**Computed gap between filled and empty levels and maximum shift of a host atom of point defects in crystals that contain sulfur**

Using Quantum ESPRESSO with PBEsol, we computed the gap between filled and empty levels and maximum shift of a host atom of 9 point defects in crystals that contain sulfur. The results are listed in the table.

```
crystal    crystal structure                                     defect  gap between filled and empty levels (eV)  max. shift of a host atom (Å)
Cd2HgS3                 P3m1  S vacancy (site 6 of 6), cell of 35 atoms                                       0.4                           0.71
Pb3SeS2               I4/mmm                S vacancy, cell of 29 atoms                                       0.2                           0.39
Pb2SeS                P4/mmm                S vacancy, cell of 31 atoms                                       0.0                           0.39
TiSeS                      –        Se vacancy, sheet, cell of 35 atoms                                       0.0                           0.34
HfSiS                 P4/nmm          Si interstitial, cell of 25 atoms                                       0.0                           0.31
HgPbS2                   R3m        Hg-on-Pb antisite, cell of 28 atoms                                       0.8                           0.25
Zn2TeS                  P3m1         Te-on-S antisite, cell of 36 atoms                                       0.3                           0.24
CdS                rock salt               Cd vacancy, cell of 31 atoms                                       0.0                           0.13
Pb4TeSe2S               C2/m                S vacancy, cell of 31 atoms                                       0.2                           0.08
```

The S vacancy in Cd2HgS3 came out with the largest maximum shift of a host atom, 0.71 Å, and the S vacancy in Pb4TeSe2S with the smallest maximum shift of a host atom, 0.08 Å. Across the table, the gap between filled and empty levels did not follow the maximum shift of a host atom in any clear way.